Below are 11 point defects in crystals that contain indium with their distance to the site's neighbours and substitution energy, each calculated with rev-vdW-DF2 using VASP.

| crystal | crystal structure | defect | mean distance to neighbours (Å) | substitution energy (eV) |
|---|---|---|---|---|
| GaIn3Te2Se2 | P3m1 | Bi-doped, cell of 32 atoms | 2.9334 | 1.21 |
| InSe | P6_3/mmc | Lu-doped, cell of 32 atoms | 2.7664 | −1.40 |
| GaInSeS | R3m | Cl-doped, cell of 32 atoms | 2.7230 | 0.55 |
| InSiTe3 | P-31m | Cd-doped, cell of 30 atoms | 3.0468 | 0.45 |
| Ga3InSe4 | P3m1 | Te-doped, cell of 32 atoms | 2.6592 | 0.51 |
| GaInSe2 | P3m1 | Br-doped, cell of 32 atoms | 2.8244 | 0.32 |
| Zn3In2S6 | P3m1 | Al-doped, cell of 33 atoms | 2.2979 | 0.36 |
| GaIn2SeS3 | P3m1 | Sb-doped, cell of 28 atoms | 2.7774 | 1.05 |
| InBr | Cmcm | S-doped, cell of 24 atoms | 2.8560 | 1.36 |
| MgIn2Se4 | R-3m | Ag-doped, cell of 28 atoms | 2.7448 | 2.99 |
| Ga3InS4 | P3m1 | Cl-doped, cell of 32 atoms | 2.7562 | 0.44 |

We see no clear trend linking the substitution energy to the distance to the site's neighbours in this set. The distance to the site's neighbours is largest for Cd-doped InSiTe3, with 3.0468 Å, and smallest for Al-doped Zn3In2S6, with 2.2979 Å. Crystals that contain sulfur, 4 in this table, average 2.6386 Å in distance to the site's neighbours, while the others average 2.8330 Å.

For the defect energies, the defects are neutral and atoms are exchanged with the pure elements.